## Computed mean nearest-neighbour distance and surface energy for films with (11-20) faces

The table lists the mean nearest-neighbour distance and surface energy of 11 films with (11-20) faces, calculated with PET-OMAD-S in UPET 0.3.1.

| crystal | crystal structure | film | mean nearest-neighbour distance (Å) | surface energy (J/m²) |
|---|---|---|---|---|
| CdCN2(11-20) | R-3m | 8.8 Å | 1.4863 | 0.47 |
| InAlN2(11-20) | P3m1 | 9.8 Å | 1.9220 | 1.45 |
| TaWN2(11-20) | P3m1 | 9.1 Å | 1.9923 | 1.42 |
| Al2O3(11-20) | R3m | 9.1 Å | 1.8023 | 1.65 |
| ZnS(11-20) | R3m | 3.8 Å | 2.2377 | 0.41 |
| TaInSe2(11-20) | P-6m2 | 10.2 Å | 2.6315 | 0.85 |
| Zr(11-20) | hcp | 8.1 Å | 3.0290 | 1.78 |
| VGaC2(11-20) | P6_3mc | 4.9 Å | 1.8637 | 2.02 |
| YAlInN3(11-20) | P3m1 | 8.1 Å | 2.0558 | 1.76 |
| PdTeSe(11-20) | P3m1 | 5.9 Å | 2.4979 | 0.68 |
| AlInSbN(11-20) | R3m | 5.9 Å | 2.1024 | 0.50 |

The surface energy ranges from 0.41 J/m² for ZnS(11-20) to 2.02 J/m² for VGaC2(11-20). The mean nearest-neighbour distance does not follow the surface energy in any clear way here. For Zr(11-20) and YAlInN3(11-20), the mean nearest-neighbour distance differs clearly (3.0290 Å and 2.0558 Å), although the surface energy is nearly the same (1.78 J/m² and 1.76 J/m²).